Calculated mean nearest-neighbour distance and surface energy of films with (001) faces

For 11 films with (001) faces we compute the mean nearest-neighbour distance and surface energy with SevenNet-l3i5 in SevenNet 0.13.0. The table gives the values.

```
crystal	crystal structure	film	mean nearest-neighbour distance (Å)	surface energy (J/m²)
YAs(001)	rock salt	23.0 Å	2.892	0.629
Mo(001)	bcc	11.0 Å	2.690	3.578
Hf2Cu(001)	I4/mmm	16.8 Å	2.799	1.647
CaC2(001)	Cmcm	4.8 Å	1.721	0.662
TaW2(001)	Fmmm	13.5 Å	2.700	2.907
BaNi2As2(001)	C2/m	3.9 Å	2.415	0.682
SrCaGe(001)	Pnma	18.4 Å	3.095	0.384
Ni2SiGe(001)	P2_1/m	11.3 Å	2.310	0.993
ZrN(001)	rock salt	18.2 Å	2.254	1.220
TaNO(001)	P2_1/c	5.1 Å	1.925	1.183
SiO2(001)	rutile	6.7 Å	1.718	2.560
```

Comparing the mean nearest-neighbour distance with the surface energy, we see no consistent pattern. The mean nearest-neighbour distance barely separates CaC2(001) (1.721 Å) from SiO2(001) (1.718 Å), while the surface energy does: 0.662 J/m² against 2.560 J/m².